Crystals of space group R-3m that contain oxygen: minimum direct gaps

Calculations with PBEsol in FLEUR give the minimum direct gaps shown here. The set holds 12 crystals of space group R-3m that contain oxygen. Structure relaxation was done separately, with r2SCAN. The formula fixes the mean atomic mass. It is not an output of the calculations.

```
crystal     mean atomic mass (u)  minimum direct gap (eV)
NaYO2                         36                      4.3
LaOF                          58                      4.2
Mg3ZnSi2O8                    23                      3.7
LaAgO2                        70                      3.1
Zn2AlGa3O8                    35                      2.9
MgHgO2                        64                      2.3
HfTiO4                        48                      1.8
AlGaAu2O4                     69                      1.7
Mg3ZnSn2O8                    36                      1.3
LiCoO2                        24                      1.0
NaCoO2                        28                      0.9
NaTlO2                        65                      0.8
```

No clear link between minimum direct gap and mean atomic mass appears here. At the top of the range is NaYO2, with the largest minimum direct gap: 4.3 eV. At the bottom is NaTlO2, with 0.8 eV.